For 14 crystals that contain hafnium, I calculated densities of states near the Fermi level with optB88-vdW in VASP, and the table collects them. Structures came from an earlier relaxation with PBEsol. Unlike the other columns, the mean atomic mass follows from the formula alone.

| crystal | mean atomic mass (u) | DOS within 0.2 eV of the Fermi level (states/eV per atom) |
|---|---|---|
| Hf2Si (I4/mcm) | 128.4 | 0.423 |
| Hf4CN2 (I4/mmm) | 107.7 | 0.477 |
| Hf2Ta3N5 (R-3m) | 97.0 | 0.403 |
| HfNiSi2 (Pmn2_1) | 73.3 | 0.272 |
| HfTi2TaSi4 (Pmmm) | 70.9 | 0.559 |
| HfTiSi2 (Pmc2_1) | 70.6 | 0.274 |
| HfMo3N4 (P4/mmm) | 65.3 | 0.661 |
| HfTiSi3Ge (C2) | 63.9 | 0.349 |
| Zr3HfN4 (P4/mmm) | 63.5 | 0.313 |
| Sr2HfTaO6 (I4/m) | 63.1 | 0.218 |
| HfTiC2 (R-3m) | 62.6 | 0.145 |
| HfTi2NbSi4 (Pmmm) | 59.9 | 0.553 |
| HfTiSi4 (F222) | 56.4 | 0.343 |
| HfTi3N4 (P4/mmm) | 47.3 | 0.415 |

For these crystals, knowing the density of states near the Fermi level tells you little about the mean atomic mass. The density of states near the Fermi level of Hf2Si (0.423 states/eV per atom) is close to that of HfTi3N4 (0.415 states/eV per atom). Their mean atomic mass, however, is 128.4 u and 47.3 u respectively.